Crystals of space group R-3m and their computed minimum optical phonon frequency and maximum zone-centre phonon frequency without LO shift

Using MACE with MACE-MPA-0, the minimum optical phonon frequency and maximum zone-centre phonon frequency without LO shift were calculated for 16 crystals of space group R-3m, and the table below presents them side by side.

```json
[
  {"crystal": "SnPbTe2", "min. optical phonon at Γ (cm⁻¹)": 26, "max. phonon at Γ, no LO shift (cm⁻¹)": 105.64},
  {"crystal": "ZnPb3Te4", "min. optical phonon at Γ (cm⁻¹)": -26, "max. phonon at Γ, no LO shift (cm⁻¹)": 127.31},
  {"crystal": "SnPbSe2", "min. optical phonon at Γ (cm⁻¹)": 37, "max. phonon at Γ, no LO shift (cm⁻¹)": 135.46},
  {"crystal": "Fe3Ni2", "min. optical phonon at Γ (cm⁻¹)": 160, "max. phonon at Γ, no LO shift (cm⁻¹)": 238.32},
  {"crystal": "KLuS2", "min. optical phonon at Γ (cm⁻¹)": 93, "max. phonon at Γ, no LO shift (cm⁻¹)": 271.76},
  {"crystal": "Zn4SnS5", "min. optical phonon at Γ (cm⁻¹)": -61, "max. phonon at Γ, no LO shift (cm⁻¹)": 272.60},
  {"crystal": "YbZnS2", "min. optical phonon at Γ (cm⁻¹)": 32, "max. phonon at Γ, no LO shift (cm⁻¹)": 295.58},
  {"crystal": "Al2Ni3Cu3", "min. optical phonon at Γ (cm⁻¹)": 97, "max. phonon at Γ, no LO shift (cm⁻¹)": 304.04},
  {"crystal": "ZnCdCu8O10", "min. optical phonon at Γ (cm⁻¹)": -179, "max. phonon at Γ, no LO shift (cm⁻¹)": 417.12},
  {"crystal": "Co2Cu3O5", "min. optical phonon at Γ (cm⁻¹)": -162, "max. phonon at Γ, no LO shift (cm⁻¹)": 418.98},
  {"crystal": "Y3InN4", "min. optical phonon at Γ (cm⁻¹)": 72, "max. phonon at Γ, no LO shift (cm⁻¹)": 521.84},
  {"crystal": "LiGaO2", "min. optical phonon at Γ (cm⁻¹)": 214, "max. phonon at Γ, no LO shift (cm⁻¹)": 554.99},
  {"crystal": "AlAgO2", "min. optical phonon at Γ (cm⁻¹)": -38, "max. phonon at Γ, no LO shift (cm⁻¹)": 591.66},
  {"crystal": "Sc4InN5", "min. optical phonon at Γ (cm⁻¹)": 89, "max. phonon at Γ, no LO shift (cm⁻¹)": 606.09},
  {"crystal": "Mg4CuO5", "min. optical phonon at Γ (cm⁻¹)": -59, "max. phonon at Γ, no LO shift (cm⁻¹)": 617.60},
  {"crystal": "HfTiCN", "min. optical phonon at Γ (cm⁻¹)": 90, "max. phonon at Γ, no LO shift (cm⁻¹)": 633.74}
]
```

The minimum optical phonon frequency ranges from −179 cm⁻¹ for ZnCdCu8O10 up to 214 cm⁻¹ for LiGaO2, so these two crystals mark the lowest and the highest minimum optical phonon frequency in the table. The maximum zone-centre phonon frequency without LO shift does not appear to follow the minimum optical phonon frequency in any clear way for these crystals. The 4 crystals that contain copper have a mean minimum optical phonon frequency of −76 cm⁻¹, compared with 57 cm⁻¹ for the remaining ones.

Where a frequency in the table is negative, it should be read as an imaginary frequency. Such a mode tells us that the structure, as given here, is not stable.